**Minimum direct gaps of crystals that contain rubidium**

The minimum direct gaps of 12 crystals that contain rubidium, calculated at the HSE06@PBE level with GPAW 26.7.0, are listed in the table. The crystal structures were not relaxed in these calculations but taken from a prior relaxation with PBEsol. Unlike the other quantities, the mean atomic mass is fixed by the chemical formula and requires no calculation.

```
crystal        structure  mean atomic mass (u)  minimum direct gap (eV)
RbPbIBrCl           Pmmm                   107                     1.86
RbTlO2              R-3m                    80                     2.19
CsRbMgSe2          P-4m2                    80                     2.65
RbNaS             P4/nmm                    47                     3.54
Rb2O        antifluorite                    62                     3.65
Rb2AgPO4          P2_1/m                    47                     4.00
RbLiTa2O6         P4/mmm                    55                     4.01
RbLiS             P4/nmm                    41                     4.06
Rb2IBrO6              Cm                    47                     4.07
RbNaCO3             P3m1                    28                     4.72
RbLaO2              R-3m                    64                     4.93
RbBe2BO3F2           R32                    22                     7.93
```

In most cases, the mean atomic mass is lower where the minimum direct gap is larger. One counterexample is found in RbLaO2, whose minimum direct gap is larger than that of RbNaS (4.93 eV against 3.54 eV) while its mean atomic mass is higher (64 u against 47 u). The minimum direct gaps range from 1.86 eV for RbPbIBrCl to 7.93 eV for RbBe2BO3F2.